Effective electron mass and volume per atom of crystals of space group I-4m2

Here we compare 10 crystals of space group I-4m2. For each, the table gives the effective electron mass and volume per atom. These were calculated with PBEsol, using VASP.

```
crystal      electron mass (mₑ)  volume per atom (Å³)
Cd5Se2S3                   0.08                26.130
Zn5Te4Se                   0.08                26.786
Al2GaAs3                   0.09                22.865
AlIn2P3                    0.11                23.594
KCdCuS2                    0.20                21.545
Si2SnC3                    0.30                12.010
NaLiLu2O4                  0.40                11.949
Li2ScInO4                  0.42                10.491
RbScH4                     0.78                15.677
ZrHf5Si2O16                1.98                10.266
```

Zn5Te4Se has the largest volume per atom here, 26.786 Å³. ZrHf5Si2O16 has the smallest, 10.266 Å³. Crystals with a larger effective electron mass mostly have a smaller volume per atom. This is a tendency, not a strict rule. One exception is RbScH4 against NaLiLu2O4. RbScH4 has the larger effective electron mass (0.78 mₑ against 0.40 mₑ). Yet its volume per atom is larger: 15.677 Å³ against 11.949 Å³. Among the crystals that contain oxygen, 3 in all, the mean volume per atom is 10.902 Å³. Among the remaining ones it is 21.230 Å³.